### Effective electron mass and minimum direct gap of crystals that contain tin

Below are effective electron mass and minimum direct gap of 7 crystals that contain tin. None of the values is measured. They were computed in VASP with r2SCAN+D3(BJ). The geometries are r2SCAN-relaxed. The mean atomic mass column needs no calculation. The formula alone fixes it.

| crystal | electron mass (mₑ) | minimum direct gap (eV) | mean atomic mass (u) |
|---|---|---|---|
| Si2GeSnO8 (P3) | 0.6 | 3.66 | 31.3 |
| Mg2GeSnO6 (Cc) | 0.4 | 2.86 | 33.6 |
| SiGeSn2O8 (Pmmm) | 0.3 | 1.81 | 38.8 |
| Sn3N4 (P6_3/m) | 0.1 | 0.54 | 58.9 |
| Sn3N4 (I-43d) | 0.1 | 0.55 | 58.9 |
| MgSnAsP (I2_12_12_1) | 0.1 | 1.36 | 62.2 |
| CsSnP (P4/nmm) | 1.2 | 1.23 | 94.2 |

For minimum direct gap, Si2GeSnO8 leads with 3.66 eV. Sn3N4 (P6_3/m) comes last with 0.54 eV. Sorting by mean atomic mass roughly reverses the order by minimum direct gap. The crystals with a higher mean atomic mass mostly show a smaller minimum direct gap.

CsSnP and Sn3N4 (P6_3/m) form an exception. CsSnP has a higher mean atomic mass (94.2 u against 58.9 u). Its minimum direct gap is larger all the same (1.23 eV against 0.54 eV). The 3 crystals that contain germanium have a mean minimum direct gap of 2.78 eV. The others average 0.92 eV.